The table lists mean nearest-neighbour distance, effective electron mass and lattice parameter c for 6 crystals of space group Cm that contain oxygen, all calculated with revPBE in SIESTA.

```
crystal	mean nearest-neighbour distance (Å)	electron mass (mₑ)	c (Å)
InPN2O	1.751	0.376	5.5365
MgZnSi2O6	1.788	0.334	5.9986
AlGaO3	1.857	0.299	5.8286
Al2GaInO6	1.882	0.281	5.9972
ScAlGaInO6	1.899	0.330	6.0450
Sc2GaInO6	1.983	0.387	6.1966
```

In most cases, the lattice parameter c is larger where the mean nearest-neighbour distance is larger. AlGaO3 runs against this: its mean nearest-neighbour distance is larger than that of MgZnSi2O6 (1.857 Å against 1.788 Å), yet its lattice parameter c, 5.8286 Å, is smaller than the 5.9986 Å of MgZnSi2O6. Sc2GaInO6 shows the largest lattice parameter c here (6.1966 Å), InPN2O the smallest (5.5365 Å).